## A table of electron affinity, minimum direct gap and surface energy for films with (10-10) faces

Here we have 14 films with (10-10) faces, and for each one the electron affinity, minimum direct gap and surface energy were calculated with PBE, using VASP 6.6.1.

| crystal | crystal structure | film | electron affinity (eV) | minimum direct gap (eV) | surface energy (J/m²) |
|---|---|---|---|---|---|
| SnPb2Te2Se(10-10) | P-3m1 | 11.8 Å | 4.0 | 0.5 | 0.315 |
| ZnHgSe2(10-10) | P6_3mc | 7.3 Å | 4.7 | 0.7 | 0.206 |
| AlInCu2O4(10-10) | P-3m1 | 13.5 Å | 4.6 | 0.7 | 0.309 |
| ScInS3(10-10) | P6_3/mmc | 3.6 Å | 5.5 | 0.8 | 0.354 |
| PbSnS2(10-10) | R-3m | 7.3 Å | 4.2 | 0.9 | 0.229 |
| Pb6SeS5(10-10) | P-3m1 | 3.7 Å | 3.6 | 1.0 | 0.373 |
| Al2GaB3P3N3(10-10) | P31m | 9.6 Å | 3.5 | 1.6 | 1.225 |
| Al5GaAs6(10-10) | P31m | 18.2 Å | 3.9 | 1.6 | 0.648 |
| Al5InN6(10-10) | P31m | 4.8 Å | 3.9 | 1.7 | 2.164 |
| CdTe(10-10) | wurtzite | 4.0 Å | 3.7 | 1.7 | 0.158 |
| ScInO3(10-10) | P6_3/mmc | 6.0 Å | 4.6 | 1.7 | 0.934 |
| CuI(10-10) | wurtzite | 3.7 Å | 2.9 | 1.7 | 0.063 |
| Sc2AlN3(10-10) | P-3m1 | 5.4 Å | 3.1 | 1.8 | 2.391 |
| Na3LiI4(10-10) | R-3m | 3.9 Å | 2.6 | 3.0 | 0.165 |

- Looking across the table, a larger electron affinity tends to come with a smaller minimum direct gap.
- An exception is ScInO3(10-10): its electron affinity is larger than that of Pb6SeS5(10-10) (4.6 eV against 3.6 eV), yet its minimum direct gap is larger (1.7 eV against 1.0 eV).
- Na3LiI4(10-10) comes out with the largest minimum direct gap in the table, 3.0 eV, while SnPb2Te2Se(10-10) has the smallest, 0.5 eV.